## Computed gap between filled and empty levels and change in volume per atom for a set of point defects in crystals that contain sulfur

For each of 11 point defects in crystals that contain sulfur, the table gives the gap between filled and empty levels and change in volume per atom as calculated with HSE06+D3(BJ) in the unnamed plane-wave code.

```
crystal  crystal structure                      defect  gap between filled and empty levels (eV)  change in volume (%)
NbS3                   P-1   W-doped, cell of 32 atoms                                      0.00                 −1.87
S                   P3_221  Li-doped, cell of 27 atoms                                      0.95                 −1.79
Bi3Te2S              P-3m1  Sb-doped, cell of 36 atoms                                      0.08                 −0.39
TiS2             CdI2 type  Sb-doped, cell of 27 atoms                                      0.00                 −0.38
SnS2                P6_3mc  Te-doped, cell of 54 atoms                                      1.47                  0.44
SiS2                P2_1/c  Ge-doped, cell of 36 atoms                                      3.87                  0.50
HfS2             CdI2 type  Se-doped, cell of 27 atoms                                      1.51                  0.76
GeS2              P4_2/nmc  Se-doped, cell of 24 atoms                                      1.99                  0.91
Hf2PtS6              P-3m1   I-doped, cell of 36 atoms                                      0.00                  1.73
HfS3                P2_1/m  Te-doped, cell of 32 atoms                                      1.54                  2.35
Bi2S2O                Cmme   I-doped, cell of 30 atoms                                      0.00                  3.37
```

Within this set, the change in volume per atom gives no useful indication of the gap between filled and empty levels.